For 14 crystals that contain indium, the table gives the maximum zone-centre phonon frequency without LO shift, minimum optical phonon frequency, band gap and volume per atom as calculated with r2SCAN+D3(BJ)-ATM in the unnamed plane-wave code.

| crystal | max. phonon at Γ, no LO shift (cm⁻¹) | min. optical phonon at Γ (cm⁻¹) | band gap (eV) | volume per atom (Å³) |
|---|---|---|---|---|
| GaIn3BiAs3 (Amm2) | 215.1 | 18.9 | 0.00 | 29.034 |
| InAs (wurtzite) | 215.4 | 41.1 | 0.20 | 28.158 |
| InTe (P6_3/mmc) | 205.8 | 14.6 | 0.73 | 36.330 |
| In3AsP2 (Imm2) | 331.5 | 59.7 | 0.74 | 26.338 |
| InS (P6_3/mmc) | 295.2 | 19.9 | 1.28 | 26.650 |
| Sc4InN5 (I4/m) | 566.2 | 173.2 | 1.32 | 11.545 |
| Ga3InN4 (Pm) | 710.2 | 106.4 | 1.39 | 12.277 |
| YScInN3 (Imm2) | 549.2 | 125.1 | 1.60 | 12.823 |
| Al2InAsP2 (P3m1) | 441.2 | 58.5 | 1.68 | 22.742 |
| Ga5InP6 (Cm) | 390.6 | 60.3 | 1.75 | 20.919 |
| Sc3InN4 (Pmm2) | 616.2 | 82.4 | 1.77 | 13.618 |
| ScInN2 (P3m1) | 575.7 | 127.3 | 1.82 | 14.820 |
| ScInO3 (R3c) | 642.8 | 146.6 | 3.54 | 12.155 |
| Al5InN6 (P31m) | 782.1 | 177.4 | 3.65 | 11.065 |

A larger band gap mostly goes with a higher maximum zone-centre phonon frequency without LO shift. The tendency does not hold for Ga5InP6 and Sc4InN5: the band gap of Ga5InP6 is larger (1.75 eV against 1.32 eV), but its maximum zone-centre phonon frequency without LO shift, 390.6 cm⁻¹, is lower than that of Sc4InN5, 566.2 cm⁻¹.

No crystal in the table exceeds the band gap of Al5InN6 (3.65 eV), and none falls below that of GaIn3BiAs3 (0.00 eV). The mean band gap is 0.66 eV for the 4 crystals that contain arsenic and 1.89 eV for all others.